Crystals with the zinc-blende structure: estimated Vickers hardness, elastic constant C12 and Debye temperature

For 6 crystals with the zinc-blende structure, the estimated Vickers hardness, elastic constant C12 and Debye temperature were calculated with r2SCAN+rVV10 using VASP, and the results are given below.

| crystal | estimated Vickers hardness (GPa) | C12 (GPa) | elastic Debye temperature (K) |
|---|---|---|---|
| SiC | 31 | 136 | 1195.22 |
| SnC | 14 | 100 | 484.25 |
| InN | 8 | 124 | 372.08 |
| AlSb | 5 | 43 | 296.01 |
| GaSb | 5 | 39 | 257.05 |
| InAs | 4 | 48 | 244.82 |

- The elastic constant C12 and the Debye temperature largely increase together: the higher the Debye temperature, the higher the elastic constant C12 in most cases.
- An exception to this tendency is SnC: its Debye temperature is higher than that of InN (484.25 K against 372.08 K), yet its elastic constant C12 is lower (100 GPa against 124 GPa).
- The elastic constant C12 ranges from 39 GPa for GaSb to 136 GPa for SiC.